The table lists the density of states near the Fermi level and maximum atomic spin moment of 12 films that contain iron, calculated with RPBE in SIESTA. Prior to these calculations, the crystal structures were relaxed with PBEsol.

| crystal | crystal structure | film | DOS within 0.2 eV of the Fermi level (states/eV per atom) | max. spin moment of an atom (μB) |
|---|---|---|---|---|
| Mn2Fe2Co(100) | C2/m | 17.2 Å | 1.165 | 3.348 |
| AlFe2Co(110) | – | 8 Å, Co at the surface | 1.304 | 2.623 |
| FeNiB2(110) | Amm2 | 6.2 Å | 0.490 | 1.315 |
| FeNi(11-20) | WC type | 6.2 Å | 0.968 | 3.130 |
| FeRh(110) | CsCl type | 6.3 Å | 0.761 | 3.287 |
| AlFe2Rh(110) | – | 8 Å, Rh at the surface | 0.983 | 3.069 |
| AlFe(110) | – | 8 Å, Al at the surface | 0.879 | 2.073 |
| FeNiPt2(110) | Pmmm | 8.6 Å | 1.033 | 3.234 |
| TiAlFe2(110) | – | 8 Å, Ti at the surface | 1.083 | 1.502 |
| FeIrRu(0001) | – | 13 Å, Fe at the surface | 1.202 | 2.835 |
| Fe2Co(010) | Fmmm | 9.9 Å | 0.719 | 2.738 |
| MnFePdSi(110) | F-43m | 8.2 Å | 0.642 | 3.926 |

Sorting the crystals by density of states near the Fermi level does not produce any clear ordering in maximum atomic spin moment. The largest maximum atomic spin moment in the table is found for MnFePdSi(110), with 3.926 μB. The smallest maximum atomic spin moment is that of FeNiB2(110), with 1.315 μB.